### Surface energy, density of states at the Fermi level, mean nearest-neighbour distance and work function calculated for films with (100) faces

For this part of the report, 10 films with (100) faces were calculated with r2SCAN in the unnamed code, and their surface energy, density of states at the Fermi level, mean nearest-neighbour distance and work function are given in the table.

```
crystal,crystal structure,film,surface energy (J/m²),DOS at the Fermi level (states/eV per atom),mean nearest-neighbour distance (Å),work function (eV)
NiPtSiGe(100),Pmn2_1,10.7 Å,1.58,0.30,2.3379,4.84
Cu5Pt(100),C2/m,12.9 Å,1.54,0.33,2.5513,4.92
TiWO4(100),P-42_1m,9.6 Å,1.14,0.34,1.8853,4.93
CoB(100),Pnma,10.2 Å,3.33,0.42,1.9233,4.28
GaNi2As(100),Pmn2_1,10.4 Å,1.39,0.43,2.3138,4.75
Co2NiSi6(100),I4/mmm,5.6 Å,1.87,0.44,2.2810,4.98
InSb(100),I-4m2,17.9 Å,0.39,0.46,2.9982,4.27
Ti2N(100),I4_1/amd,10.3 Å,2.04,0.73,2.0378,3.25
Ti2NiSn(100),Ama2,9.1 Å,1.29,0.80,2.5239,4.21
TaMo(100),Cmmm,11.3 Å,3.48,1.02,2.6817,3.83
```

At the top end, the density of states at the Fermi level of TaMo(100) was 1.02 states/eV per atom. At the bottom end was NiPtSiGe(100), with a density of states at the Fermi level of 0.30 states/eV per atom. When the crystals were compared, those with a higher density of states at the Fermi level mostly had a smaller work function. An exception to this was Co2NiSi6(100): its density of states at the Fermi level (0.44 states/eV per atom) was higher than that of NiPtSiGe(100) (0.30 states/eV per atom), but its work function (4.98 eV) was larger than that of NiPtSiGe(100) (4.84 eV).